For 10 crystals of two elements, we calculated maximum atomic spin moment and density of states near the Fermi level with LDA, using FLEUR. The results are given in the following table. The crystal structures used here had been relaxed beforehand with PBE.

| crystal | max. spin moment of an atom (μB) | DOS within 0.2 eV of the Fermi level (states/eV per atom) |
|---|---|---|
| CoRu (CsCl type) | 1.3 | 1.90 |
| CoIr (NiAs type) | 1.3 | 1.47 |
| Co2Rh (CdI2 type) | 1.7 | 1.45 |
| CoPt (R-3m) | 1.9 | 1.14 |
| Co2Pd (C2/m) | 1.8 | 1.11 |
| Fe2Pt (C2/m) | 2.7 | 0.96 |
| MnAs (NiAs type) | 2.6 | 0.82 |
| VO2 (I4_1/amd) | 0.9 | 0.71 |
| VO2 (P4_2/mnm) | 0.8 | 0.65 |
| MnBi (NiAs type) | 3.4 | 0.57 |

The maximum atomic spin moment does not follow the density of states near the Fermi level in any evident way for this set of crystals. The mean density of states near the Fermi level is 0.74 states/eV per atom for the crystals outside the group of 5 that contain cobalt, and 1.41 states/eV per atom within that group. Among these crystals, CoRu has the highest density of states near the Fermi level (1.90 states/eV per atom), while MnBi has the lowest (0.57 states/eV per atom).